Calculated maximum gap near the Fermi level and maximum atomic spin moment for point defects in crystals that contain silicon

The following table gives the maximum gap near the Fermi level and maximum atomic spin moment for 11 point defects in crystals that contain silicon. These values come from HSE06 calculations carried out in VASP. Prior to these calculations, the structures were relaxed with r2SCAN.

\begin{tabular}{lrrrr}
\hline
crystal & crystal structure & defect & max. gap near the Fermi level (eV) & max. spin moment of an atom (μB) \\
\hline
Si3Ge3N8 & Pm & Ge vacancy (site 2 of 3), cell of 27 atoms & 1.887 & 0.65 \\
Si2GeSnO8 & Cmm2 & Si vacancy (site 2 of 2), cell of 23 atoms & 2.735 & 0.65 \\
Sc2Si2O7 & C2/m & Sc vacancy, cell of 32 atoms & 4.464 & 0.62 \\
Si2N2O & Cmc2\_1 & Na-doped, cell of 30 atoms & 3.790 & 0.57 \\
SiO2 & rutile & Au-doped, cell of 48 atoms & 3.496 & 0.48 \\
Si5GeN8 & Pm & 6.25\% C & 2.182 & 0.39 \\
SiBiTe3 & – & Te-on-Bi antisite, sheet, cell of 30 atoms & 1.122 & 0.33 \\
ZnSiN2 & Pna2\_1 & Ag-doped, cell of 32 atoms & 2.946 & 0.30 \\
HfSiO4 & I4\_1/amd & Br-doped, cell of 36 atoms & 2.854 & 0.25 \\
In2Si2O7 & Fd-3m & Zn-doped, cell of 44 atoms & 3.343 & 0.15 \\
SiS2 & – & 4.17\% Ga, sheet & 1.880 & 0.14 \\
\hline
\end{tabular}

Ordering the crystals by maximum gap near the Fermi level does not produce a recognizable trend in the maximum atomic spin moment. The maximum gap near the Fermi level of the Ge vacancy in Si3Ge3N8 (1.887 eV) is close to that of SiS2 with 4.17% Ga (1.880 eV), whereas their maximum atomic spin moment differs clearly, 0.65 μB compared with 0.14 μB.